**Table of outward shift of the neighbours, density of states near the Fermi level and defect formation energy: point defects in crystals that contain copper**

The outward shift of the neighbours, density of states near the Fermi level and defect formation energy of 17 point defects in crystals that contain copper were computed with VASP 6.6.1, using PBE, and are shown in the following table.

| crystal | crystal structure | defect | mean outward shift of neighbours (Å) | DOS within 0.4 eV of the Fermi level (states/eV per atom) | defect formation energy (eV) |
|---|---|---|---|---|---|
| CoNiCu4 | R-3m | Cu-on-Ni antisite, cell of 24 atoms | 0.03 | 0.981 | -0.2 |
| AlCuRu | Fmmm | Ru-on-Al antisite, cell of 24 atoms | 0.09 | 0.789 | 1.0 |
| CuPt | R-3m | Pt vacancy, cell of 31 atoms | -0.05 | 0.562 | 1.8 |
| TiCu4As2P2 | P4/mmm | Cu vacancy, cell of 35 atoms | -0.18 | 0.496 | 0.0 |
| YCu4Au | F-43m | Au-on-Cu antisite, cell of 24 atoms | 0.07 | 0.481 | -0.3 |
| AlNiCuAg | F-43m | Cu vacancy, cell of 31 atoms | -0.12 | 0.433 | 0.5 |
| Al7Cu | Cmmm | Cu-on-Al antisite (next to 12 Al), cell of 32 atoms | -0.04 | 0.385 | -0.1 |
| Cu2NF | P-4m2 | F vacancy, cell of 31 atoms | -0.04 | 0.380 | 3.3 |
| Al4CuPt | I422 | Al-on-Pt antisite, cell of 24 atoms | 0.03 | 0.363 | 2.3 |
| MnCuAs | P4/nmm | Mn vacancy, cell of 23 atoms | -0.03 | 0.357 | -0.1 |
| AlCu3 | P4/mmm | Al vacancy, cell of 31 atoms | -0.03 | 0.321 | 1.7 |
| InCuAu2 | P4/mmm | In vacancy, +1% biaxial strain in the (001) plane, cell of 31 atoms | -0.10 | 0.319 | 0.6 |
| CuAu7 | C2/m | Au vacancy (site 3 of 4), cell of 23 atoms | -0.04 | 0.294 | 0.6 |
| LiCu2P2 | I4/mmm | P-on-Li antisite, cell of 25 atoms | 0.03 | 0.256 | 3.2 |
| Al2NiCu | P4/mmm | Al-on-Ni antisite, cell of 32 atoms | 0.11 | 0.235 | 2.5 |
| Al3CuPt | P-3m1 | Cu vacancy, cell of 29 atoms | -0.04 | 0.201 | 0.7 |
| CuSnPF | P4/mmm | P vacancy, cell of 31 atoms | 0.15 | 0.176 | 0.9 |

The largest outward shift of the neighbours in the table belongs to the P vacancy in CuSnPF, at 0.15 Å. The smallest belongs to the Cu vacancy in TiCu4As2P2, at -0.18 Å. In this table, the outward shift of the neighbours and the density of states near the Fermi level show no clear relation.

We treat the defects as neutral, and the energies given are for exchange of atoms with the pure elements.